## Computed values for crystals of 5 elements: estimated Vickers hardness and Debye temperature

Using UPET with PET-MAD-S 1.6, the estimated Vickers hardness and Debye temperature were calculated for 7 crystals of 5 elements, and the results are gathered in the table.

| crystal | structure | estimated Vickers hardness (GPa) | elastic Debye temperature (K) |
|---|---|---|---|
| Ga2InB3As2P4 | P1 | 10 | 481.4 |
| Al5GaIn2As5N3 | Pm | 7 | 396.4 |
| Ga2In2SbAsP2 | P1 | 5 | 283.7 |
| AlGaIn2SbAs3 | Amm2 | 4 | 264.1 |
| AlGa2InSb3P | P1 | 4 | 256.5 |
| Ga2In4Sb3AsP2 | P1 | 4 | 249.3 |
| Al2In6Sb2As5P | Imm2 | 4 | 244.7 |

Among these crystals, Ga2InB3As2P4 has the highest Debye temperature at 481.4 K, while Al2In6Sb2As5P has the lowest at 244.7 K. Broadly, crystals with a higher Debye temperature also tend to have a higher estimated Vickers hardness.

As with any such study, the calculations do not show which of these crystals can be made, and some of them have only ever existed on paper.